# Values of surface energy and mean nearest-neighbour distance for films that contain molybdenum

The 8 films that contain molybdenum below are listed with their surface energy and mean nearest-neighbour distance, computed by EAM in LAMMPS 22 Jul 2025.

```
crystal        crystal structure    film  surface energy (J/m²)  mean nearest-neighbour distance (Å)
Ta5W4Mo(110)              P4/mmm   9.1 Å                   2.20                                2.760
TaWMo(11-20)                P3m1  11.3 Å                   2.29                                2.733
TiTa4Mo5(110)             P4/mmm   4.5 Å                   2.04                                2.716
WMo(001)                    Imma   8.9 Å                   2.40                                2.710
W4Mo3(110)                I4/mmm   6.7 Å                   2.41                                2.709
WMo2(010)                   Cmmm   6.6 Å                   2.46                                2.708
W3Mo4(001)                  C2/m  15.7 Å                   2.55                                2.700
WMo3(0001)                  R-3m   4.5 Å                   2.94                                2.613
```

Extremes of surface energy: maximum 2.94 J/m² (WMo3(0001)), minimum 2.04 J/m² (TiTa4Mo5(110)). The table shows a broad inverse relation between mean nearest-neighbour distance and surface energy: a larger mean nearest-neighbour distance usually accompanies a lower surface energy.

The trend does not hold for Ta5W4Mo(110) relative to TiTa4Mo5(110): mean nearest-neighbour distance 2.760 Å against 2.716 Å, surface energy 2.20 J/m² against 2.04 J/m². The crystal with the larger mean nearest-neighbour distance thus has the higher surface energy. For the 3 members that contain tantalum, the mean surface energy is 2.18 J/m². For all other members it is 2.55 J/m².